The table below lists the longitudinal speed of sound, formation energy and elastic constant C13 of 9 crystals of space group R3, all calculated with SevenNet-0+D3(BJ) in SevenNet. Bear in mind that such calculations say nothing about whether each of these crystals can be made. Some are known only on paper.

| crystal | longitudinal speed of sound (km/s) | formation energy (eV/atom) | C13 (GPa) |
|---|---|---|---|
| Al2GaInSe6 | 4.38 | -0.60 | 53.0 |
| MgCdGe2O6 | 6.54 | -1.90 | 89.4 |
| ScIn3O6 | 6.11 | -2.16 | 114.8 |
| Al3InO6 | 8.13 | -2.72 | 111.1 |
| NaLiTa2O6 | 5.44 | -2.75 | 78.9 |
| Mg2TiSiO6 | 8.74 | -2.92 | 89.4 |
| Mg2ZrSiO6 | 7.69 | -2.95 | 71.8 |
| Mg2HfSiO6 | 6.89 | -3.02 | 79.1 |
| Sc3AlO6 | 8.76 | -3.50 | 123.9 |

The longitudinal speed of sound ranges from 4.38 km/s for Al2GaInSe6 up to 8.76 km/s for Sc3AlO6. The longitudinal speed of sound and the formation energy tend to move in opposite directions: a higher longitudinal speed of sound mostly goes with a lower formation energy.

One case running against this is MgCdGe2O6, whose longitudinal speed of sound (6.54 km/s) exceeds that of NaLiTa2O6 (5.44 km/s) while its formation energy (-1.90 eV/atom) is higher than that of NaLiTa2O6 (-2.75 eV/atom). The series Mg2TiSiO6 8.74 km/s, Mg2ZrSiO6 7.69 km/s, Mg2HfSiO6 6.89 km/s replaces one element by the next one down its group, and the longitudinal speed of sound drops each time.